**Band gap and effective hole mass for a set of crystals of three elements**

The table below lists the band gap and effective hole mass of 9 crystals of three elements. All values were calculated with mBJ in VASP. The crystal structures had been relaxed with PBE before these calculations.

```
crystal          band gap (eV)  hole mass (mₑ)
SnSiO4 (P6_3)              5.2           4.133
Al3InO6 (Cm)               4.9           3.422
AlInO3 (R3c)               4.0           3.175
MnGeO4 (Cmmm)              1.4           1.952
Mg2ZnO3 (P-3m1)            4.8           1.404
HfSn3S8 (R-3m)             1.5           1.323
Tl6SeO6 (R-3)              2.2           1.319
TiSiC2 (P6_3mc)            1.3           0.655
Si4GeC5 (R3m)              2.8           0.587
```

The table shows a tendency for the band gap to grow as the effective hole mass grows. The tendency does not hold for MnGeO4 and Si4GeC5. Of the two, MnGeO4 has the larger effective hole mass, at 1.952 mₑ compared with 0.587 mₑ. Its band gap, however, is smaller: 1.4 eV compared with 2.8 eV.